### Computed band gap, formation energy, density and mean nearest-neighbour distance: crystals that contain gallium

We calculated the band gap, formation energy, density and mean nearest-neighbour distance for 12 crystals that contain gallium and collected the results in the table below. The method was r2SCAN, and the program was VASP 6.6.1.

| crystal | band gap (eV) | formation energy (eV/atom) | density (g/cm³) | mean nearest-neighbour distance (Å) |
|---|---|---|---|---|
| Ga2InSbAsP (Pmn2_1) | 0.209 | -0.32 | 5.23 | 2.479 |
| Ga3Fe (P4_2/mnm) | 0.605 | -0.11 | 7.09 | 2.352 |
| Sc3Al3GaB5N12 (P31m) | 2.515 | -1.00 | 3.71 | 1.700 |
| LiMgGa2 (P2/m) | 0.000 | -0.24 | 4.20 | 2.770 |
| Al4GaB3As8 (Cm) | 0.778 | -0.21 | 4.34 | 2.223 |
| Ga2InAs2P (I-4m2) | 0.838 | -0.42 | 5.09 | 2.457 |
| Ga6AsP2N3 (P3m1) | 0.000 | -0.28 | 5.18 | 2.088 |
| Y2ScGaN4 (Cm) | 1.207 | -1.51 | 5.63 | 2.180 |
| Ga2In4As5P (Cm) | 0.352 | -0.40 | 5.35 | 2.498 |
| Al3GaIn2Sb6 (Cm) | 0.798 | -0.24 | 4.93 | 2.691 |
| Lu3GaO6 (R3) | 4.445 | -3.36 | 9.11 | 2.076 |
| Ga2HgTe4 (I-4) | 1.088 | -0.37 | 6.17 | 2.670 |

- When we sorted the crystals by band gap, the formation energy mostly went the other way: where the band gap was larger, the formation energy was usually lower.
- Not all crystals followed this. Compared with Ga6AsP2N3, Ga3Fe had a larger band gap, 0.605 eV against 0.000 eV, and still a higher formation energy, -0.11 eV/atom against -0.28 eV/atom.
- It was also useful to average by group. For the 5 crystals that contain arsenic, the mean band gap came to 0.435 eV, compared with 1.523 eV for the remaining crystals.

We should add that not every crystal in this list is known to be makeable. Calculations like ours do not show this, and some of the crystals exist only on paper.